This table lists 7 point defects in crystals that contain oxygen. For each one it gives the gap between filled and empty levels and maximum atomic spin moment. All values were calculated with PBEsol in GPAW. The structures weren't relaxed with the same method. That was done beforehand with PBE.

| crystal | crystal structure | defect | gap between filled and empty levels (eV) | max. spin moment of an atom (μB) |
|---|---|---|---|---|
| Al3GaO6 | R3 | Cd-doped, cell of 40 atoms | 0.00 | 0.1 |
| MgZn2O3 | P3m1 | 16.7% N | 0.00 | 0.3 |
| SiO2 | P3_221 | 11.1% Al | 0.00 | 0.1 |
| SiGeO4 | P2_1 | Ga-doped, cell of 24 atoms | 0.02 | 0.1 |
| Zr3GeO8 | I-42m | Zr vacancy (4-fold site), cell of 23 atoms | 0.04 | 0.4 |
| Mg4NbAlO8 | I-4 | Mg vacancy, cell of 27 atoms | 0.17 | 0.4 |
| AlCo2O4 | Imma | Zn-doped, cell of 28 atoms | 0.24 | 2.4 |

Mean gap between filled and empty levels: 0.14 eV for the 3 crystals that contain aluminium, 0.01 eV for the others. Now compare the gap between filled and empty levels with the maximum atomic spin moment. A larger gap between filled and empty levels mostly comes with a larger maximum atomic spin moment. But look at Ga-doped SiGeO4 and MgZn2O3 with 16.7% N. Ga-doped SiGeO4 has the larger gap between filled and empty levels, 0.02 eV against 0.00 eV. Yet its maximum atomic spin moment is smaller: 0.1 μB against 0.3 μB.